Here we give calculated change in volume per atom, density of states near the Fermi level and substitution energy for 12 point defects in crystals that contain carbon. All values come from PBEsol runs in the unnamed code.

```
crystal    crystal structure                      defect  change in volume (%)  DOS within 0.4 eV of the Fermi level (states/eV per atom)  substitution energy (eV)
Si5C                   I-4m2  Co-doped, cell of 54 atoms                  -2.4                                                      0.158                     -0.17
Ti3VAl2C2               P3m1  Mn-doped, cell of 32 atoms                  -1.6                                                      0.477                      1.32
Ta2Nb2C3                 R3m  Mo-doped, cell of 28 atoms                  -0.7                                                      0.397                      0.73
Ta4NbC4                 I4/m   N-doped, cell of 36 atoms                  -0.3                                                      0.346                     -0.97
SiGe6C                  P3m1  Ga-doped, cell of 32 atoms                  -0.3                                                      0.131                      0.13
Nb2GaC              P6_3/mmc  Ge-doped, cell of 32 atoms                  -0.1                                                      0.409                     -0.03
Zr2W2C3                  R3m   B-doped, cell of 28 atoms                   0.6                                                      0.363                      0.09
HfNbAlC                P-3m1   B-doped, cell of 32 atoms                   1.0                                                      0.370                      1.48
Si4GeC3                 Amm2  Sb-doped, cell of 32 atoms                   1.0                                                      0.108                      1.78
Ta3NbC4                 Cmmm  Pb-doped, cell of 32 atoms                   2.5                                                      0.332                      7.98
YC2                   I4/mmm  Ge-doped, cell of 24 atoms                   2.9                                                      0.263                      1.68
Ta2GaC              P6_3/mmc  Ge-doped, cell of 32 atoms                   3.6                                                      0.398                      4.83
```

As the substitution energy rises, the change in volume per atom mostly rises too, though not in every case. Mn-doped Ti3VAl2C2 runs against this trend: its substitution energy is higher than that of Ge-doped Nb2GaC (1.32 eV against -0.03 eV), yet its change in volume per atom, at -1.6 %, is smaller than the -0.1 % of Ge-doped Nb2GaC. In this set, the change in volume per atom is largest for Ge-doped Ta2GaC (3.6 %) and smallest for Co-doped Si5C (-2.4 %). For the defect energies, atoms are exchanged with the pure elements, and every defect is neutral.